# Table of mean nearest-neighbour distance and surface energy for films that contain gallium

The table lists the mean nearest-neighbour distance and surface energy of 14 films that contain gallium, calculated with PET-OMat-S in UPET.

```
crystal	crystal structure	film	mean nearest-neighbour distance (Å)	surface energy (J/m²)
Ga3As2P(11-20)	P3m1	7.9 Å	2.42	0.581
GaInSb2(11-20)	P3m1	6.7 Å	2.73	0.341
VGaC2(11-20)	R3m	6.6 Å	1.88	1.671
GaAs(110)	zinc blende	6.0 Å	2.48	0.582
GaBN2(11-20)	R3m	8.6 Å	1.61	0.696
AlGa2N3(010)	Imm2	14.2 Å	1.91	1.748
AgGaS2(110)	I-42d	4.1 Å	2.29	0.276
Ga2Cu(001)	P4/mmm	11.5 Å	2.62	0.770
TiGa(110)	P4/mmm	21.6 Å	2.80	1.376
GaBAs2(11-20)	P3m1	3.7 Å	2.14	0.305
AlGa2In2As5(010)	Cm	6.2 Å	2.51	0.547
GaCuSe2(110)	I-42d	8.0 Å	2.39	0.325
Ga2InSb2P(100)	I-4m2	8.5 Å	2.57	0.387
Al2Ga2AsP3(11-20)	R3m	3.9 Å	2.33	0.602
```

At the top of the range of surface energy is AlGa2N3(010) with 1.748 J/m². At the bottom is AgGaS2(110) with 0.276 J/m². No clear connection between surface energy and mean nearest-neighbour distance appears among the crystals listed.